Listed here are 13 point defects in crystals that contain gallium with their distance to the site's neighbours and change in volume per atom, all calculated with PET-OMat-S+D3(BJ) using UPET.

| crystal | crystal structure | defect | mean distance to neighbours (Å) | change in volume (%) |
|---|---|---|---|---|
| GaAl3N4 | P-43m | C-doped, cell of 32 atoms | 1.93 | 1.25 |
| GaInSeS | P-6m2 | N-doped, cell of 32 atoms | 1.97 | -2.73 |
| MgGa2GeN4 | I-4 | Sc-doped, cell of 40 atoms | 2.05 | 1.25 |
| Al2GaInO6 | Cm | Hg-doped, cell of 40 atoms | 2.16 | -0.21 |
| Sc2GaIn2N5 | R3m | 20% C | 2.32 | 2.20 |
| GaAlP2 | P-4m2 | Zn-doped, cell of 32 atoms | 2.35 | 0.02 |
| Al2Ga3InAs6 | P3m1 | Ge-doped, cell of 48 atoms | 2.50 | 0.29 |
| GaInAs2 | P-4m2 | 6.25% Ge | 2.51 | 0.06 |
| GaInP2 | P3m1 | 16.7% Cd | 2.55 | 1.69 |
| Ga2TeSe | P3m1 | Zn-doped, cell of 32 atoms | 2.57 | -0.95 |
| Ga4TeSeS2 | P3m1 | Sb-doped, cell of 32 atoms | 2.64 | -0.63 |
| AlGa2SbAs2 | Cm | Bi-doped, cell of 36 atoms | 2.69 | 0.57 |
| LiGaS2 | R3m | 25% Br | 2.73 | 12.49 |

The largest change in volume per atom in the table belongs to LiGaS2 with 25% Br, at 12.49 %, and the smallest to N-doped GaInSeS, at -2.73 %. No clear pattern links the distance to the site's neighbours to the change in volume per atom in these data. Taking the 3 crystals that contain selenium separately gives a mean change in volume per atom of -1.44 %, while the remaining crystals average 1.96 %.